Density, mean nearest-neighbour distance and band gap across crystals that contain gallium

Here we collect 10 crystals that contain gallium. For each, the density, mean nearest-neighbour distance and band gap were calculated with LDA, using GPAW.

```json
[
  {"crystal": "Ga2AsP (Ima2)", "density (g/cm³)": 4.813, "mean nearest-neighbour distance (Å)": 2.38, "band gap (eV)": 1.0},
  {"crystal": "Ga2HgSe4 (I-4)", "density (g/cm³)": 6.361, "mean nearest-neighbour distance (Å)": 2.44, "band gap (eV)": 0.9},
  {"crystal": "LiGaAg2 (Heusler)", "density (g/cm³)": 8.291, "mean nearest-neighbour distance (Å)": 2.67, "band gap (eV)": 0.0},
  {"crystal": "ZnGaInSe4 (I-4)", "density (g/cm³)": 5.610, "mean nearest-neighbour distance (Å)": 2.44, "band gap (eV)": 1.1},
  {"crystal": "ScGa2 (P6/mmm)", "density (g/cm³)": 6.146, "mean nearest-neighbour distance (Å)": 2.60, "band gap (eV)": 0.0},
  {"crystal": "GaNi3 (Cu3Au type)", "density (g/cm³)": 9.560, "mean nearest-neighbour distance (Å)": 2.47, "band gap (eV)": 0.0},
  {"crystal": "Y3GaN4 (P-4m2)", "density (g/cm³)": 5.197, "mean nearest-neighbour distance (Å)": 2.15, "band gap (eV)": 1.1},
  {"crystal": "Ga2CuIr (Heusler)", "density (g/cm³)": 12.343, "mean nearest-neighbour distance (Å)": 2.58, "band gap (eV)": 0.0},
  {"crystal": "ScGaCdC2 (P-4m2)", "density (g/cm³)": 5.589, "mean nearest-neighbour distance (Å)": 2.29, "band gap (eV)": 0.0},
  {"crystal": "YGa3 (Cu3Au type)", "density (g/cm³)": 6.859, "mean nearest-neighbour distance (Å)": 2.94, "band gap (eV)": 0.0}
]
```

The mean nearest-neighbour distance ranges from 2.15 Å for Y3GaN4 up to 2.94 Å for YGa3. Crystals with a larger mean nearest-neighbour distance mostly have a higher density as well, although this is a tendency rather than a strict rule.

An exception appears with YGa3 and Ga2CuIr. The density of YGa3 is lower (6.859 g/cm³, against 12.343 g/cm³ for Ga2CuIr), even though YGa3 has the larger mean nearest-neighbour distance (2.94 Å, against 2.58 Å). The mean nearest-neighbour distance of ScGa2 (2.60 Å) is close to that of Ga2CuIr (2.58 Å). Their density, however, is quite different, 6.146 g/cm³ for ScGa2 and 12.343 g/cm³ for Ga2CuIr. Band gaps calculated with LDA are usually smaller than measured ones.